## Mean nearest-neighbour distance, longitudinal speed of sound, density and maximum zone-centre phonon frequency without LO shift for a set of crystals that contain nickel

Listed here are the mean nearest-neighbour distance, longitudinal speed of sound, density and maximum zone-centre phonon frequency without LO shift of 12 crystals that contain nickel. All values were obtained from MACE-MPA-0 calculations run in MACE 0.3.16.

```
crystal        structure  mean nearest-neighbour distance (Å)  longitudinal speed of sound (km/s)  density (g/cm³)  max. phonon at Γ, no LO shift (cm⁻¹)
ZrNiO3               R-3                                 2.06                                6.61            5.560                                622.60
MnNi4Cu3          I4/mmm                                 2.54                                5.51            8.519                                267.64
NiCu5Sn2            Pmm2                                 2.63                                4.33            9.027                                202.10
NiRuSiGe            P4mm                                 2.50                                5.25            8.542                                304.39
Ni3Sn2Bi2             Cm                                 2.67                                3.52            9.912                                192.22
Ti2MnAl2FeNi2      P-4m2                                 2.52                                6.34            6.319                                322.22
Ni7Au              Fm-3m                                 2.56                                5.33           10.671                                277.71
Fe2Ni3              C2/m                                 2.48                                5.89            8.426                                248.55
Hf2NiIr           P4/mmm                                 2.79                                3.65           14.885                                151.07
Ni7PdSi8              Cm                                 2.30                                6.41            6.199                                370.25
Co2Ni2RuSi10         R3m                                 2.33                                6.76            5.047                                355.15
In2Ni3Ag          P6/mmm                                 2.64                                4.12            8.200                                210.58
```

The highest longitudinal speed of sound in the table is found for Co2Ni2RuSi10 (6.76 km/s), and the lowest longitudinal speed of sound for Ni3Sn2Bi2 (3.52 km/s). Longitudinal speed of sound and mean nearest-neighbour distance run roughly against each other: the crystals with a higher longitudinal speed of sound mostly have a smaller mean nearest-neighbour distance. Exceptions exist, such as MnNi4Cu3 compared with NiRuSiGe. The longitudinal speed of sound of MnNi4Cu3 (5.51 km/s) is higher than that of NiRuSiGe (5.25 km/s), but its mean nearest-neighbour distance (2.54 Å) is larger than 2.50 Å.